This table gives calculated values of the ionisation energy and electron affinity for 10 films that contain carbon, obtained with PBE in CP2K 2026.2. Structural relaxation preceded the calculations and was done with PBEsol.

| crystal | crystal structure | film | ionisation energy (eV) | electron affinity (eV) |
|---|---|---|---|---|
| HfC(110) | zinc blende | 3.5 Å | 3.8 | 3.1 |
| ScAlTeC(11-20) | R3m | 7.6 Å | 4.2 | 3.5 |
| Mg3NiC4(010) | Immm | 8.6 Å | 4.1 | 3.7 |
| Si2Ge5C(11-20) | P3m1 | 7.5 Å | 4.6 | 4.2 |
| SiGe2C(11-20) | P3m1 | 7.0 Å | 4.6 | 4.4 |
| Si3Ge3SnC(010) | Cm | 3.8 Å | 5.0 | 4.4 |
| TiSiC2(10-10) | P6_3mc | 11.2 Å | 4.9 | 4.4 |
| Hf4P4C(100) | I4/mmm | 9.1 Å | 4.6 | 4.4 |
| W2CO(11-20) | P3m1 | 7.3 Å | 4.6 | 4.5 |
| WSiC2(11-20) | P3m1 | 7.7 Å | 4.8 | 4.7 |

In most of the table, where the ionisation energy is higher, the electron affinity is larger as well. Si3Ge3SnC(010) and W2CO(11-20) run against this tendency. Although the ionisation energy of Si3Ge3SnC(010) is higher, 5.0 eV as against 4.6 eV, its electron affinity (4.4 eV) is smaller than that of W2CO(11-20) (4.5 eV). Among the 5 crystals that contain silicon, the electron affinity averages 4.4 eV, and among the others it averages 3.8 eV. Of the crystals listed, WSiC2(11-20) has the largest electron affinity, 4.7 eV, and HfC(110) has the smallest, 3.1 eV.